Using GPAW at the LDA level, we calculated the elastic constant C44, longitudinal speed of sound and transverse speed of sound of 6 crystals that contain iron. The values are listed below.

```
crystal       structure  C44 (GPa)  longitudinal speed of sound (km/s)  transverse speed of sound (km/s)
MnFe2         CdI2 type      160.8                               7.901                               4.4
AlFe          CsCl type      161.7                               7.686                               4.4
Fe2CoGe           F-43m      143.7                               6.232                               3.0
TaFeSb     half-Heusler       85.8                               5.315                               2.9
FeRh          CsCl type      121.0                               5.555                               2.7
Cs2NaFeF6         Fm-3m       28.5                               4.225                               2.3
```

The highest longitudinal speed of sound here is that of MnFe2, 7.901 km/s, and the lowest is found for Cs2NaFeF6, 4.225 km/s. On the whole, the elastic constant C44 is higher where the longitudinal speed of sound is higher. The trend does not hold everywhere. Compare MnFe2 and AlFe, with a longitudinal speed of sound of 7.901 km/s and 7.686 km/s respectively. Although MnFe2 has the higher longitudinal speed of sound, its elastic constant C44 of 160.8 GPa is lower than the 161.7 GPa found for AlFe.